# Table of lattice parameter c and formation energy for crystals of space group Amm2 that contain phosphorus

I used SIESTA with vdW-DF-cx to calculate the lattice parameter c and formation energy of 11 crystals of space group Amm2 that contain phosphorus, and the table lists the results.

| crystal | c (Å) | formation energy (eV/atom) |
|---|---|---|
| HfPN3 | 8.7156 | −1.08 |
| TiPN3 | 8.4914 | −1.05 |
| Li4PC2N3 | 8.8926 | −0.46 |
| Li4SiPCN3 | 9.1961 | −0.37 |
| Li4Si2PN3 | 10.7095 | −0.32 |
| Al2In2SbP3 | 11.7600 | −0.26 |
| Ga2In2SbP3 | 11.8407 | −0.16 |
| Ga4Sb3P | 12.0506 | −0.14 |
| Ga2In2Sb3P | 12.5140 | −0.09 |
| In4Sb3P | 12.8493 | −0.06 |
| GaIn3Sb3P | 12.6626 | −0.04 |

Among these crystals, the formation energy reaches its maximum of −0.04 eV/atom for GaIn3Sb3P and its minimum of −1.08 eV/atom for HfPN3. The table shows a general trend of larger lattice parameters c in crystals with higher formation energies. The tendency does not hold for TiPN3 and HfPN3. The formation energy is −1.05 eV/atom for TiPN3 and −1.08 eV/atom for HfPN3, so it is higher for TiPN3, whereas the lattice parameter c of TiPN3 (8.4914 Å) is smaller than that of HfPN3 (8.7156 Å).